For 8 films that contain oxygen, mean nearest-neighbour distance and electron affinity were calculated with PBEsol using VASP. The results are listed below.

\begin{tabular}{lrrrr}
\hline
crystal & crystal structure & film & mean nearest-neighbour distance (Å) & electron affinity (eV) \\
\hline
BaSrO2(11-20) & P-6m2 & 9.1 Å & 2.47 & 1.14 \\
LaLuCO(11-20) & R3m & 3.6 Å & 2.17 & 2.09 \\
NaSbO2(001) & C2/c & 10.9 Å & 2.06 & 3.22 \\
Mg4ZnO5(110) & I4/m & 14.2 Å & 2.04 & 2.29 \\
Hf2WO6(010) & – & 8 Å, W at the surface & 1.95 & 3.98 \\
MgSiO3(100) & C2/m & 10.3 Å & 1.77 & 3.34 \\
SiGeO4(010) & Pc & 7.1 Å & 1.63 & 4.95 \\
GaNO4(100) & I-4 & 9.1 Å & 1.43 & 4.62 \\
\hline
\end{tabular}

Values of mean nearest-neighbour distance range from 1.43 Å for GaNO4(100) to 2.47 Å for BaSrO2(11-20). Crystals with a larger mean nearest-neighbour distance mostly have a smaller electron affinity. NaSbO2(001) and Mg4ZnO5(110) run against this tendency. NaSbO2(001) has the larger mean nearest-neighbour distance, 2.06 Å against 2.04 Å, yet its electron affinity is larger: 3.22 eV against 2.29 eV.